The table below lists the mean nearest-neighbour distance and electron affinity of 11 films that contain magnesium, calculated with r2SCAN in VASP 6.6.1.

| crystal | crystal structure | film | mean nearest-neighbour distance (Å) | electron affinity (eV) |
|---|---|---|---|---|
| Mg2Sn(111) | antifluorite | 15.7 Å | 2.89 | 2.952 |
| MgTe(10-10) | wurtzite | 7.9 Å | 2.72 | 2.979 |
| MgHgTeSe(11-20) | R3m | 8.9 Å | 2.63 | 3.900 |
| MgCdSeS(11-20) | P3m1 | 8.3 Å | 2.47 | 3.663 |
| MgS(11-20) | wurtzite | 14.1 Å | 2.41 | 2.627 |
| Mg5ZnO6(010) | Cmmm | 6.3 Å | 2.09 | 1.652 |
| MgGeN2(11-20) | R3m | 8.0 Å | 1.85 | 4.105 |
| MgSiN2(11-20) | R-3m | 5.7 Å | 1.83 | 2.101 |
| Mg2As2O7(110) | C2/m | 10.2 Å | 1.75 | 3.872 |
| MgSiO3(001) | C2/c | 9.8 Å | 1.68 | 2.668 |
| MgC2(001) | I4/mmm | 11.2 Å | 1.57 | 4.381 |

Mg2Sn(111) tops the table for mean nearest-neighbour distance with 2.89 Å, while MgC2(001) comes last with 1.57 Å. Sorting by electron affinity does not bring the mean nearest-neighbour distance into any recognisable order. Although the electron affinity of MgHgTeSe(11-20) (3.900 eV) is close to that of Mg2As2O7(110) (3.872 eV), their mean nearest-neighbour distance differs markedly: 2.63 Å against 1.75 Å.